## Calculated formation energy and minimum direct gap for crystals that contain magnesium

For 7 crystals that contain magnesium, the formation energy and minimum direct gap were calculated with PBE using Quantum ESPRESSO 7.5. The values are given below. The mean atomic mass in the table is not a result of the calculations but follows directly from the formula.

```
crystal     structure  mean atomic mass (u)  formation energy (eV/atom)  minimum direct gap (eV)
MgZn5O6          P31m                 37.27                     -1.6220                     1.16
MgSeO              R3                 39.76                     -1.3137                     1.52
Mg2CdO3            Cm                 34.84                     -2.0590                     1.37
MgZnGe2O4          Pm                 37.37                     -1.5035                     2.43
Mg2Cd2HgS5       P3m1                 63.43                     -0.8495                     0.66
Mg2Zr3O8       P6_3mc                 34.64                     -3.0816                     4.15
Mg2SO          P4/mmm                 24.17                     -1.7162                     3.05
```

A larger minimum direct gap mostly goes together with a lower mean atomic mass in this table. A counterexample is given by MgSeO and MgZn5O6. Although MgSeO has the larger minimum direct gap (1.52 eV against 1.16 eV), a higher mean atomic mass is obtained for it (39.76 u against 37.27 u). A further exception is found for MgZnGe2O4 and Mg2CdO3: MgZnGe2O4 has the larger minimum direct gap of the two (2.43 eV against 1.37 eV), yet its mean atomic mass is higher (37.37 u against 34.84 u).